Calculations with PET-MAD-S 1.6 in UPET yielded the formation energy, density and mean nearest-neighbour distance of 9 crystals of space group Cm that contain tin, which are listed below.

| crystal | formation energy (eV/atom) | density (g/cm³) | mean nearest-neighbour distance (Å) |
|---|---|---|---|
| Cu4GeSnTe6 | -0.15 | 6.028 | 2.59 |
| SiGe3Sn4 | 0.18 | 4.973 | 2.58 |
| Sn2Pb3Te4Se | -0.45 | 7.230 | 3.08 |
| Si7Ge4Sn3 | 0.08 | 4.212 | 2.43 |
| ZnCu2SnSe3S | -0.51 | 5.402 | 2.36 |
| Si5GeSn2 | 0.13 | 3.930 | 2.45 |
| Ge3Sn | 0.04 | 5.374 | 2.52 |
| GeSnBi2Te5 | -0.18 | 6.719 | 2.94 |
| In5Ag4AuSn2 | 0.00 | 8.877 | 2.91 |

Of all entries, SiGe3Sn4 shows the highest formation energy, 0.18 eV/atom, and ZnCu2SnSe3S the lowest, -0.51 eV/atom. For most of the crystals, a higher formation energy goes together with a lower density. Not all crystals follow this pattern. The formation energy is higher for In5Ag4AuSn2 (0.00 eV/atom) than for ZnCu2SnSe3S (-0.51 eV/atom), whereas the density of In5Ag4AuSn2 (8.877 g/cm³) is higher than that of ZnCu2SnSe3S (5.402 g/cm³).

The present calculations give no indication of whether every crystal considered can be synthesised. Some exist only as hypothetical structures.